# A table of maximum atomic spin moment and volume per atom for crystals of space group R-3m that contain selenium

Here we look at 11 crystals of space group R-3m that contain selenium. For each one, the table gives the maximum atomic spin moment and volume per atom as calculated with PBEsol using VASP 6.6.1.

```json
[
  {"crystal": "CoNiSe2", "max. spin moment of an atom (μB)": 0.46, "volume per atom (Å³)": 17.1},
  {"crystal": "MnCdSe2", "max. spin moment of an atom (μB)": 4.18, "volume per atom (Å³)": 20.6},
  {"crystal": "Gd2TeSe", "max. spin moment of an atom (μB)": 6.72, "volume per atom (Å³)": 26.4},
  {"crystal": "Gd2SeS", "max. spin moment of an atom (μB)": 6.72, "volume per atom (Å³)": 22.4},
  {"crystal": "Mn2TeSe", "max. spin moment of an atom (μB)": 3.99, "volume per atom (Å³)": 20.4},
  {"crystal": "RbGdSe2", "max. spin moment of an atom (μB)": 6.78, "volume per atom (Å³)": 30.3},
  {"crystal": "FeSe", "max. spin moment of an atom (μB)": 2.75, "volume per atom (Å³)": 15.4},
  {"crystal": "LiHoSe2", "max. spin moment of an atom (μB)": 3.69, "volume per atom (Å³)": 22.0},
  {"crystal": "MnSe", "max. spin moment of an atom (μB)": 4.07, "volume per atom (Å³)": 18.6},
  {"crystal": "Gd2PSe", "max. spin moment of an atom (μB)": 6.77, "volume per atom (Å³)": 23.3},
  {"crystal": "LiDySe2", "max. spin moment of an atom (μB)": 4.73, "volume per atom (Å³)": 22.2}
]
```

One trend stands out: when the maximum atomic spin moment is larger, the volume per atom is in most cases larger too. Exceptions do occur, such as MnSe compared with LiHoSe2. With 4.07 μB against 3.69 μB, MnSe has the larger maximum atomic spin moment, but its volume per atom (18.6 Å³) is smaller than that of LiHoSe2 (22.0 Å³).